### Band gap, density of states near the Fermi level and mean nearest-neighbour distance in a set of single layers

The table below lists the band gap, density of states near the Fermi level and mean nearest-neighbour distance of 7 single layers, calculated with LDA in CP2K.

```
crystal   band gap (eV)  DOS within 0.2 eV of the Fermi level (states/eV per atom)  mean nearest-neighbour distance (Å)
NaGaSeS            0.00                                                       1.26                                2.546
ZrTiTe2N           0.00                                                       0.38                                2.457
Bi3Se4             0.00                                                       0.34                                2.878
MgSiS3             0.00                                                       0.30                                2.353
TiSnSe4            0.00                                                       0.21                                2.564
ZrSnSe4            0.00                                                       0.21                                2.665
Si2SnC3            0.00                                                       0.19                                1.806
```

The crystals Bi3Se4 and Si2SnC3 mark the two ends of the range in mean nearest-neighbour distance, with 2.878 Å and 1.806 Å, respectively. For the crystals considered here, the density of states near the Fermi level and the mean nearest-neighbour distance vary largely independently of each other.